Each row holds one of 8 point defects in crystals that contain nitrogen, together with its distance to the site's neighbours, substitution energy and change in volume per atom. The values come from PBEsol calculations run in VASP 6.6.1.

| crystal | crystal structure | defect | mean distance to neighbours (Å) | substitution energy (eV) | change in volume (%) |
|---|---|---|---|---|---|
| Y2Sc3N5 | Immm | Si-doped, cell of 30 atoms | 2.532 | 6.288 | 4.082 |
| LiZnN | half-Heusler | Cd-doped, cell of 48 atoms | 2.286 | 4.195 | 4.234 |
| Al4GaN5 | R3m | Sn-doped, cell of 40 atoms | 2.068 | 3.325 | 1.995 |
| YScAl2N4 | R-3m | S-doped, cell of 32 atoms | 2.411 | 1.857 | 3.068 |
| Zr2Hf2N3 | R3m | C-doped, cell of 28 atoms | 2.250 | 1.797 | 0.524 |
| Zr2InN | P6_3/mmc | Ge-doped, cell of 32 atoms | 3.140 | −0.151 | −1.150 |
| Ga4As3N | P-43m | Se-doped, cell of 32 atoms | 2.525 | −0.614 | 0.614 |
| Ga3P2N | P3m1 | As-doped, cell of 24 atoms | 2.438 | −0.798 | 5.021 |

Knowing the distance to the site's neighbours of a crystal here says little about its substitution energy.